**Table of band gaps for crystals that contain germanium**

We calculated the band gaps of 10 crystals that contain germanium with HSE06 in VASP 6.6.1. The table collects the results. The calculations use structures previously relaxed with PBE. The column of mean atomic mass comes from the formula, not from the calculations.

```
crystal      structure  band gap (eV)  mean atomic mass (u)
GePb4Te2Se3         Cm            0.8                139.35
Ge2SnC           P-6m2            0.0                 69.00
Zr2HfGeS8        P-4m2            0.0                 57.50
SiGe              R-3m            1.0                 50.36
Si3Ge2              Cm            1.1                 45.90
Na6GeTe          P-6m2            0.0                 42.27
Si8GeC              P1            0.7                 30.93
SiGeO4         P-42_1m            4.6                 27.45
Si4GeC5          I-4m2            2.3                 24.50
Si3GeO8           Immm            5.4                 23.74
```

The 6 crystals that contain silicon have a mean band gap of 2.5 eV, the others one of 0.2 eV. A larger band gap mostly goes with a lower mean atomic mass. GePb4Te2Se3 runs against this tendency: its band gap is larger than that of Na6GeTe (0.8 eV vs. 0.0 eV), but its mean atomic mass is higher (139.35 u vs. 42.27 u). SiGe and Si8GeC also run counter to the trend, with band gap values of 1.0 eV and 0.7 eV but mean atomic mass values of 50.36 u and 30.93 u, respectively, i.e., a larger band gap but a higher mean atomic mass for SiGe.